Maximum zone-centre phonon frequency without LO shift and minimum optical phonon frequency of crystals of space group Cmmm

Here we have 10 crystals of space group Cmmm, and for each one the table lists the maximum zone-centre phonon frequency without LO shift and minimum optical phonon frequency, which we calculated with MACE-MPA-0 in MACE 0.3.16.

```
crystal     max. phonon at Γ, no LO shift (cm⁻¹)  min. optical phonon at Γ (cm⁻¹)
Zr2TiSiO8                                    771                          −111.21
K3TaNb2O9                                    825                          −191.89
Ca3ZrSn2O9                                   801                          −179.59
MnFeNiPt                                     237                            77.29
TiSi                                         376                           147.83
Co3Cu                                        266                            89.75
V3PbO8                                       714                          −134.17
WSiGe                                        381                           115.87
Al4CoPtRh2                                   356                            92.58
Ba2YZn4O8                                    530                          −123.40
```

For maximum zone-centre phonon frequency without LO shift, the two ends are K3TaNb2O9 at 825 cm⁻¹ and MnFeNiPt at 237 cm⁻¹. If you sort by maximum zone-centre phonon frequency without LO shift, the minimum optical phonon frequency mostly goes down, so a higher maximum zone-centre phonon frequency without LO shift tends to come with a lower minimum optical phonon frequency. Against the trend, TiSi has a higher maximum zone-centre phonon frequency without LO shift than MnFeNiPt, 376 cm⁻¹ against 237 cm⁻¹, and a minimum optical phonon frequency that is higher, 147.83 cm⁻¹ against 77.29 cm⁻¹. Take the 5 crystals that contain oxygen. Their mean maximum zone-centre phonon frequency without LO shift is 728 cm⁻¹. For the remaining crystals it's 323 cm⁻¹. So how do we read the negative entries? They are imaginary frequencies written with a minus sign, and any imaginary frequency means the structure is unstable in this form.